The table below lists the electron affinity, band gap and ionisation energy of 11 films that contain nitrogen. All values were calculated with RPBE in SIESTA 5.4.2. It should be mentioned that the crystal structures were taken from an earlier relaxation with PBEsol.

```
crystal        crystal structure    film  electron affinity (eV)  band gap (eV)  ionisation energy (eV)
Al2GaN3(100)              Cmc2_1  14.1 Å                    2.77          2.953                     5.7
ZnGeN2(010)               P2_1/c   9.6 Å                    3.95          1.689                     5.6
ScInN2(010)               Pna2_1   7.0 Å                    2.31          1.680                     4.0
ZnSiN2(11-20)               R-3m   5.6 Å                    3.50          1.447                     4.9
Sn3N4(0001)               P6_3/m   3.4 Å                    4.36          1.412                     5.8
Si3N4(0001)               P6_3/m   4.4 Å                    4.46          1.227                     5.7
ZnSnN2(11-20)               P3m1   3.4 Å                    4.05          1.098                     5.2
YSc2InN4(100)             I4/mmm  11.6 Å                    2.38          0.969                     3.3
Sc2AlN3(010)                C2/c   9.3 Å                    2.86          0.834                     3.7
GaInN2(100)               Pmn2_1   5.0 Å                    4.24          0.739                     5.0
YScN2(010)                  C2/m   8.3 Å                    1.98          0.314                     2.3
```

When we compare ionisation energy and electron affinity, we find that the two tend to rise together: a higher ionisation energy mostly goes with a larger electron affinity. Not every crystal fits this picture. For Al2GaN3(100) the ionisation energy is 5.7 eV, which is higher than the 5.0 eV of GaInN2(100), but for GaInN2(100) the electron affinity is 4.24 eV, and that of Al2GaN3(100), 2.77 eV, is smaller. The 4 crystals that contain scandium have a mean electron affinity of 2.38 eV, while the others have a mean of 3.90 eV.